The table holds calculated mean nearest-neighbour distance and band gap for 11 crystals that contain zinc. The method was vdW-DF-C09, and the program was SIESTA 5.4.2. Note the mean atomic mass column. It is taken from the formula, not from the calculations.

```
crystal,structure,mean atomic mass (u),mean nearest-neighbour distance (Å),band gap (eV)
ZnCu2WO4,P4/mmm,55.04,2.0561,0.000
MgZnSe2,R-3m,61.91,2.6737,0.537
Ca4ZnCdN4,Cmmm,39.41,2.1308,0.284
ZnCl2,R-3m,45.43,2.4628,4.409
ZnGe2SnO7,C2,40.12,1.8306,1.821
ZnCu2GeTe2Se2,P1,84.78,2.4677,0.000
ZnNiBi2,P-3m1,135.51,2.6579,0.000
Mg6ZnCdO8,P2/m,28.23,2.1239,2.680
Sr3CaZn2W2O12,P1,49.67,2.0490,3.057
MgZnTe2,R-3m,86.22,2.8829,0.000
KZnF3,cubic perovskite,32.29,2.1987,4.113
```

- Sort the crystals by band gap. The mean atomic mass then mostly falls. So a larger band gap tends to mean a lower mean atomic mass.
- ZnCl2 has a larger band gap than Mg6ZnCdO8 (4.409 eV against 2.680 eV). Yet its mean atomic mass is higher: 45.43 u against 28.23 u.
- Another exception is Sr3CaZn2W2O12 compared with Ca4ZnCdN4. Its band gap is larger: 3.057 eV, while Ca4ZnCdN4 has 0.284 eV. Still, its mean atomic mass of 49.67 u is higher than the 39.41 u of Ca4ZnCdN4.